We calculated the density of states near the Fermi level and net spin moment per atom of 6 crystals that contain gallium with LDA, using FLEUR MaX-R8.1, and the results are listed below. All structures used here were first relaxed with PBEsol. The mean atomic mass does not come out of the calculations but follows from the chemical formula.

| crystal | DOS within 0.2 eV of the Fermi level (states/eV per atom) | net moment per atom (μB) | mean atomic mass (u) |
|---|---|---|---|
| NdGaO3 (cubic perovskite) | 1.91 | 0.6 | 52.39 |
| Mn3Ga2Co3 (P-4m2) | 1.35 | 1.2 | 60.13 |
| MnGaCo2 (Heusler) | 0.55 | 1.0 | 60.63 |
| TiGa2 (P6/mmm) | 0.99 | 0.0 | 62.44 |
| GaFe2Ru (Heusler) | 1.27 | 1.2 | 70.62 |
| MnGaPt2 (Heusler) | 0.55 | 1.0 | 128.71 |

On the whole, a higher mean atomic mass goes with a lower density of states near the Fermi level in this table. Expect some exceptions. Not every pair follows this. For GaFe2Ru the mean atomic mass is 70.62 u and the density of states near the Fermi level is 1.27 states/eV per atom. For MnGaCo2 they are 60.63 u and 0.55 states/eV per atom. So the higher mean atomic mass here comes with the higher density of states near the Fermi level.